Degree of spin polarisation near the Fermi level and maximum atomic spin moment of crystals that contain chromium

Listed below are 13 crystals that contain chromium together with their degree of spin polarisation near the Fermi level and maximum atomic spin moment. These quantities were computed at the PBEsol level, and SIESTA 5.4.2 was used for all calculations. All calculations were performed on geometries previously relaxed with PBE.

\begin{tabular}{lrr}
\hline
crystal & degree of spin polarisation (\%) & max. spin moment of an atom (μB) \\
\hline
CrHI (P6\_3/mmc) & 100.0 & 3.8 \\
TiCrPb2O6 (P4/mmm) & 100.0 & 1.9 \\
CrCo2Si (Heusler) & 98.8 & 2.0 \\
Cr4MoN5 (R-3m) & 61.5 & 2.6 \\
HfCrC2 (R-3m) & 56.8 & 1.7 \\
CrSe (NiAs type) & 42.3 & 3.9 \\
Na2CrFeF6 (C2/m) & 39.0 & 3.5 \\
Ti2Cr2MoN5 (R3m) & 22.3 & 2.3 \\
ZrTiCrN3 (Imm2) & 15.9 & 2.3 \\
Li2CrFeO4 (I-4m2) & 15.3 & 3.7 \\
CrNiTe2 (Imm2) & 12.4 & 3.4 \\
HfCrN (Cmmm) & 12.1 & 0.8 \\
Cr2MoN3 (Immm) & 2.3 & 2.5 \\
\hline
\end{tabular}

The mean degree of spin polarisation near the Fermi level amounts to 22.8 % for the 5 crystals that contain nitrogen and to 58.1 % for the others. No consistent trend linking the degree of spin polarisation near the Fermi level to the maximum atomic spin moment can be identified from the values listed.